I calculated band gap and ionisation energy for 12 sheets that contain iodine with LDA, using GPAW. The results are collected in the table below. The geometries had been relaxed with PBE+D3(BJ) before I ran these calculations.

<table>
<tr><th>crystal</th><th>form</th><th>band gap (eV)</th><th>ionisation energy (eV)</th></tr>
<tr><td>NbI2O</td><td>2 layers</td><td>0.603</td><td>5.273</td></tr>
<tr><td>TeI</td><td>single layer</td><td>0.633</td><td>5.301</td></tr>
<tr><td>BiSbSe2I2</td><td>2 layers</td><td>1.320</td><td>5.999</td></tr>
<tr><td>Sb2SeSI2</td><td>2 layers</td><td>1.321</td><td>5.967</td></tr>
<tr><td>LiInI2Br2</td><td>single layer</td><td>1.603</td><td>6.650</td></tr>
<tr><td>MgHgI4</td><td>2 layers</td><td>1.658</td><td>6.108</td></tr>
<tr><td>MgZnI4</td><td>2 layers</td><td>1.854</td><td>6.383</td></tr>
<tr><td>CdPbI4</td><td>2 layers</td><td>2.178</td><td>6.120</td></tr>
<tr><td>PbI2</td><td>3 layers</td><td>2.199</td><td>6.128</td></tr>
<tr><td>CdI2</td><td>turned 180°, I over a deeper I</td><td>2.316</td><td>6.310</td></tr>
<tr><td>YBiI6</td><td>2 layers</td><td>2.852</td><td>6.647</td></tr>
<tr><td>MgI2</td><td>single layer</td><td>3.791</td><td>6.668</td></tr>
</table>

- The band gap and the ionisation energy tend to rise together: a larger band gap usually comes with a higher ionisation energy.
- An exception is PbI2: its band gap (2.199 eV) is larger than that of LiInI2Br2 (1.603 eV), yet its ionisation energy (6.128 eV) is lower than that of LiInI2Br2 (6.650 eV).
- Of all the crystals, MgI2 has the largest band gap, at 3.791 eV, and NbI2O has the smallest, at 0.603 eV.